Calculated maximum shift of a host atom and defect formation energy of point defects in crystals that contain cobalt

Each of the 8 point defects in crystals that contain cobalt below appears with its maximum shift of a host atom and defect formation energy. The values come from calculations with SevenNet-l3i5 in SevenNet.

```
crystal   crystal structure                                                                      defect  max. shift of a host atom (Å)  defect formation energy (eV)
MnGaCo2             Heusler                                                Mn vacancy, cell of 31 atoms                          0.020                          2.16
CoNiSi4                R-3m                                         Co-on-Ni antisite, cell of 48 atoms                          0.030                         -0.45
Fe3Co2               I4/mmm                                         Fe-on-Co antisite, cell of 25 atoms                          0.046                          0.06
Fe7Co                 Im-3m                                 Fe vacancy (next to 8 Fe), cell of 31 atoms                          0.067                          1.56
Co2NiSi6              P-3m1                                           Co interstitial, cell of 37 atoms                          0.095                          0.31
TiAlCo4               F-43m                                         Co-on-Al antisite, cell of 24 atoms                          0.167                          1.84
Al5Co                  P2/m  Al-on-Co antisite, +2% biaxial strain in the (001) plane, cell of 24 atoms                          0.289                          0.63
Al3CoAg2               P3m1           Co-on-Ag antisite (next to 6 Ag, 3 Al and 3 Co), cell of 24 atoms                          0.311                         -0.43
```

Knowing the maximum shift of a host atom of a crystal here tells little about its defect formation energy. The Mn vacancy in MnGaCo2 has the highest defect formation energy in the table, 2.16 eV, and the Co-on-Ni antisite in CoNiSi4 the lowest, -0.45 eV.

The calculations treat the defects as neutral and take the pure elements as the source and sink of exchanged atoms.